Effective electron mass and minimum direct gap of crystals that contain strontium

Listed: effective electron mass and minimum direct gap of 14 crystals that contain strontium, computed with LDA in SIESTA. The geometries used here come from an earlier relaxation with r2SCAN. No calculation was needed for the mean atomic mass, which follows directly from the formula.

```
crystal            structure  mean atomic mass (u)  electron mass (mₑ)  minimum direct gap (eV)
SrCaC2O6              Pmc2_1                    25               1.095                    4.686
SrAl2B2O7                R32                    23               0.539                    4.603
Sr2ZrSnO6               I4/m                    48               0.497                    3.898
BaSrHf2O6             P4/mmm                    68               0.449                    3.758
Sr2ZrHfO6             P2_1/c                    54               0.641                    3.758
SrHfAl2O6                R32                    42               0.728                    3.753
SrZrO3                  Pnma                    45               0.663                    3.621
SrZrO3      cubic perovskite                    45               0.474                    3.491
BaSrZr2O6               Imm2                    50               0.625                    3.419
BaSrZr2O6             P4/mmm                    50               0.474                    3.378
BaSrHfSnO6              Pmmm                    62               0.347                    3.356
SrGa2Se4                Cccm                    78               0.332                    1.948
Sr2ScNbO6             P4/mmm                    41               0.406                    0.856
Ba2Sr2P2O             I4/mmm                    75               0.189                    0.598
```

A larger minimum direct gap mostly goes with a larger effective electron mass here. Against this trend, the effective electron mass of BaSrHf2O6 (0.449 mₑ) is smaller than that of BaSrZr2O6 (Imm2) (0.625 mₑ), even though the minimum direct gap of BaSrHf2O6 (3.758 eV) is larger than that of BaSrZr2O6 (Imm2) (3.419 eV). The largest effective electron mass is found for SrCaC2O6 (1.095 mₑ), the smallest for Ba2Sr2P2O (0.189 mₑ).